Table of bulk modulus and longitudinal speed of sound for crystals that contain barium

Below are bulk modulus and longitudinal speed of sound for 12 crystals that contain barium. All numbers come from MACE-MPA-0 calculations run in MACE.

| crystal | structure | bulk modulus (GPa) | longitudinal speed of sound (km/s) |
|---|---|---|---|
| BaLiBi | P-6m2 | 23.89 | 2.70 |
| Ba2ZrTiSe6 | Fm-3m | 53.25 | 3.97 |
| BaTiNi2Sb2 | R3m | 66.15 | 4.17 |
| BaCdO2 | P4/mmm | 76.18 | 4.34 |
| Ba6SiGeO10 | I-42m | 73.52 | 4.61 |
| BaNa3Sr2P3 | Amm2 | 39.97 | 4.75 |
| Ba2RuPbO6 | P4/mmm | 100.26 | 4.88 |
| BaSrLaRuO6 | R3 | 114.12 | 5.31 |
| BaNb2PbO6 | P4mm | 156.19 | 5.64 |
| BaNb2PbO6 | P4/mmm | 167.36 | 5.75 |
| BaZr2PbO6 | P4/mmm | 156.14 | 6.16 |
| BaSrZrTiO6 | Pmmm | 157.43 | 7.08 |

Between BaLiBi (23.89 GPa) and BaNb2PbO6 (P4/mmm) (167.36 GPa) lies the whole spread of bulk modulus in this table. In general, longitudinal speed of sound and bulk modulus go up together here, with a few departures.

Compare BaNa3Sr2P3 with BaTiNi2Sb2. The longitudinal speed of sound of BaNa3Sr2P3 is 4.75 km/s, that of BaTiNi2Sb2 4.17 km/s, and yet the bulk modulus of BaNa3Sr2P3 (39.97 GPa) is lower than that of BaTiNi2Sb2 (66.15 GPa). The 8 crystals that contain oxygen have a mean bulk modulus of 125.15 GPa. The others average 45.81 GPa.